Electron affinity, minimum direct gap and ionisation energy for a set of films that contain selenium

Calculated with revPBE in SIESTA 5.4.2, the electron affinity, minimum direct gap and ionisation energy of 8 films that contain selenium are summarized in the following table. Structural relaxation had been carried out beforehand with PBEsol.

| crystal | crystal structure | film | electron affinity (eV) | minimum direct gap (eV) | ionisation energy (eV) |
|---|---|---|---|---|---|
| Mg6Te5Se(10-10) | P-3m1 | 7.1 Å | 2.8 | 1.1 | 3.902 |
| Pb4TeSe3(100) | C2/m | 21.4 Å | 4.2 | 0.7 | 4.906 |
| Si5Se2O8(10-10) | – | 7 Å, Se at the surface | 4.6 | 1.3 | 5.881 |
| Tl3AsSe3(11-20) | R3m | 4.9 Å | 2.4 | 1.8 | 4.271 |
| HgCdSe2(11-20) | P3m1 | 4.3 Å | 3.5 | 2.1 | 5.579 |
| Cd3TeSeS(11-20) | P3m1 | 8.7 Å | 3.8 | 1.7 | 5.483 |
| ZnHgTeSe(11-20) | R3m | 4.3 Å | 3.3 | 2.0 | 5.314 |
| Pb5Te3Se2(010) | C2/m | 9.5 Å | 3.5 | 0.9 | 4.357 |

- Among the crystals listed, the highest ionisation energy is found for Si5Se2O8(10-10), at 5.881 eV, while Mg6Te5Se(10-10) has the lowest, at 3.902 eV.
- There is a clear tendency for the electron affinity to be larger in crystals whose ionisation energy is higher.
- Exceptions do occur. HgCdSe2(11-20) has a higher ionisation energy than Pb4TeSe3(100) (5.579 eV against 4.906 eV), yet its electron affinity is smaller (3.5 eV against 4.2 eV).